Computed maximum atomic spin moment and maximum gap near the Fermi level for point defects in crystals that contain nitrogen

Here we look at 7 point defects in crystals that contain nitrogen. For each one, r2SCAN calculations in the unnamed plane-wave code gave the maximum atomic spin moment and maximum gap near the Fermi level shown in the table.

```
crystal    crystal structure                                      defect  max. spin moment of an atom (μB)  max. gap near the Fermi level (eV)
BN                         –                             11.1% Si, sheet                             0.098                               2.263
Si3Ge3N8                  C2                  Sb-doped, cell of 28 atoms                             0.151                               1.730
YSc5In2N8                R3m                  Si-doped, cell of 48 atoms                             0.180                               0.295
SiGe5N8                  I-4            N interstitial, cell of 29 atoms                             0.230                               0.841
GaN                 wurtzite                  Se-doped, cell of 36 atoms                             0.383                               0.662
GaAl3N4                   Pm                  Cd-doped, cell of 32 atoms                             0.402                               3.184
AlIn3N4                 P3m1  In vacancy (site 3 of 3), cell of 31 atoms                             0.657                               0.417
```

Cd-doped GaAl3N4 has the largest maximum gap near the Fermi level, 3.184 eV, and Si-doped YSc5In2N8 the smallest, 0.295 eV. Sorting by maximum gap near the Fermi level does not sort the crystals by maximum atomic spin moment in any clear way, so the two seem unrelated in this table.